# Computed electronic permittivity, band gap and birefringence of crystals of two elements

Listed here are 7 crystals of two elements with their electronic permittivity, band gap and birefringence. These are calculated values, obtained with PBE in Quantum ESPRESSO 7.5, not measurements. Before these calculations, the structures had been relaxed with another method, LDA. The mean atomic mass needs no calculation of this kind, since it is fixed by the formula of each crystal.

```
crystal  structure  electronic relative permittivity  band gap (eV)  mean atomic mass (u)  birefringence, extraordinary less ordinary index
AlN       wurtzite                              4.49            4.3                 20.49                                            0.0517
HfO2      P4_2/nmc                              4.95            4.8                 70.16                                           −0.0837
HfO2      P4_2/mnm                              4.53            4.2                 70.16                                            0.1234
TiO2         Fd-3m                              3.17            3.4                 26.62                                            0.0000
MgF2        rutile                              2.02            7.4                 20.77                                            0.0137
Li3N      P6_3/mmc                              5.33            1.3                  8.71                                            0.1714
SiO2        P3_221                              2.51            6.0                 20.03                                            0.0107
```

Among these crystals the band gap is largest for MgF2 and smallest for Li3N, with values of 7.4 eV and 1.3 eV. As a rule, crystals with a larger band gap have a lower electronic permittivity, though the tendency is not strict. Compare HfO2 (P4_2/nmc) with TiO2: the band gap of HfO2 (P4_2/nmc) is larger (4.8 eV against 3.4 eV), while its electronic permittivity is higher (4.95 against 3.17). This runs against the tendency.